## Results for crystals of space group P2/m that contain nitrogen: lattice parameter a, formation energy and lattice parameter b

Calculated lattice parameter a, formation energy and lattice parameter b are given for 12 crystals of space group P2/m that contain nitrogen. The calculations used PBEsol and were run in the unnamed code. The column of mean atomic mass is included for reference and is determined by composition alone.

| crystal | a (Å) | formation energy (eV/atom) | mean atomic mass (u) | b (Å) |
|---|---|---|---|---|
| Sc4AlGa2InN8 | 5.44 | -1.116 | 35.8 | 3.088 |
| HfTiMo2N4 | 4.96 | -1.108 | 59.3 | 2.904 |
| Sc4Al2GaInN8 | 5.38 | -1.246 | 33.1 | 3.085 |
| SrCu2N2 | 4.05 | 0.150 | 48.5 | 3.301 |
| YSc2InN4 | 5.62 | -1.403 | 43.7 | 3.273 |
| Zr5HfN6 | 5.57 | -1.928 | 59.9 | 3.212 |
| HfNbMo2N4 | 4.98 | -0.980 | 64.9 | 2.920 |
| TaNb2N3 | 5.36 | -1.136 | 68.1 | 3.093 |
| Sc4Ga3InN8 | 5.46 | -0.990 | 38.5 | 3.108 |
| ZrNbMo2N4 | 5.02 | -0.958 | 54.0 | 2.898 |
| Sc4Al3InN8 | 5.36 | -1.374 | 30.5 | 3.070 |
| WMo3N4 | 4.90 | -0.552 | 66.0 | 2.832 |

In general, the formation energy is lower where the lattice parameter a is larger. The relation is a tendency, not a rule. A counterexample is Sc4Ga3InN8 against Sc4Al3InN8: its lattice parameter a is larger (5.46 Å against 5.36 Å), but its formation energy of -0.990 eV/atom is higher than the -1.374 eV/atom of Sc4Al3InN8.